### Crystals of four elements: density and minimum optical phonon frequency

Here are 17 crystals of four elements with their density and minimum optical phonon frequency. The values come from PET-OMat-S calculations run in UPET 0.3.1.

```
crystal             density (g/cm³)  min. optical phonon at Γ (cm⁻¹)
Cd3CoAgAu3 (P4mm)            12.547                            59.70
CoNi2PtB2 (Fmm2)             11.247                            48.77
NiCu4AgBi2 (Pm)              10.340                            50.93
Hf6CoNi3Si6 (Cm)             10.039                            68.65
Zr3Nb2WN6 (Cmmm)              8.793                          -188.61
Sr2HfPbO6 (P4/mmm)            7.331                           -88.25
BiSb3Te4Se2 (Cm)              6.133                            36.32
MnFeAgO4 (Imma)               5.595                            84.55
MgZnCd2O4 (Amm2)              5.414                            60.18
NbV2RuO8 (C2/m)               5.363                          -187.41
Si3Ge2PbC2 (Amm2)             5.340                            32.44
Sc2Al2InN5 (Immm)             5.077                          -196.94
TiCrAlC (P6_3mc)              4.626                            97.84
ZnAlAsS (R3m)                 3.770                            69.43
Mg4ZnTe3S2 (R3m)              3.527                            28.23
LiCuSi2B2 (P-3m1)             3.268                           -69.76
KLi2CuS2 (P-6m2)              2.693                          -161.04
```

There is no clear trend linking density to minimum optical phonon frequency among these crystals. The density runs from 2.693 g/cm³ for KLi2CuS2 up to 12.547 g/cm³ for Cd3CoAgAu3. Reading the table: any negative frequency is really an imaginary frequency, and it tells us the structure isn't stable in this arrangement.